# Density, volume per atom and band gap in crystals that contain aluminium

For 15 crystals that contain aluminium, the table gives the density, volume per atom and band gap as calculated with LDA in SIESTA.

\begin{tabular}{lrrr}
\hline
crystal & density (g/cm³) & volume per atom (Å³) & band gap (eV) \\
\hline
NaAlTe2 (I-42d) & 4.0 & 31.50 & 2.22 \\
Al2SbAs (P3m1) & 4.1 & 25.65 & 0.48 \\
AlIn2P3 (I-4m2) & 4.1 & 23.36 & 1.37 \\
AlGa3AsP3 (R3m) & 4.1 & 20.64 & 1.26 \\
AlAg3 (Fm-3m) & 9.3 & 15.70 & 0.00 \\
AlIn5N6 (P3m1) & 6.5 & 14.51 & 0.22 \\
AlIn4N5 (R3m) & 6.5 & 14.28 & 0.17 \\
Al5Ru3Mo3 (Cm) & 7.7 & 14.24 & 0.00 \\
NbAlWC (P-3m1) & 9.7 & 13.48 & 0.00 \\
AlB2PN2 (Cm) & 2.5 & 11.96 & 0.57 \\
Al6Ni5Rh (P4/mmm) & 6.6 & 11.65 & 0.00 \\
Y2Sc4AlInN8 (P-1) & 5.5 & 11.63 & 0.46 \\
NbAlC2 (P4/mmm) & 5.8 & 10.26 & 0.00 \\
MgAlGaO4 (Imma) & 4.5 & 9.84 & 4.02 \\
TiAlN2 (P4/mmm) & 4.9 & 8.77 & 0.00 \\
\hline
\end{tabular}

The band gap and the density mostly move in opposite directions in this table. The tendency fails for MgAlGaO4 against AlB2PN2: the band gap of MgAlGaO4 is larger (4.02 eV versus 0.57 eV), and still its density is higher (4.5 g/cm³ versus 2.5 g/cm³). Another exception appears when we compare AlIn5N6 with TiAlN2. Although AlIn5N6 shows the larger band gap (0.22 eV against 0.00 eV for TiAlN2), its density is higher, with 6.5 g/cm³ against 4.9 g/cm³.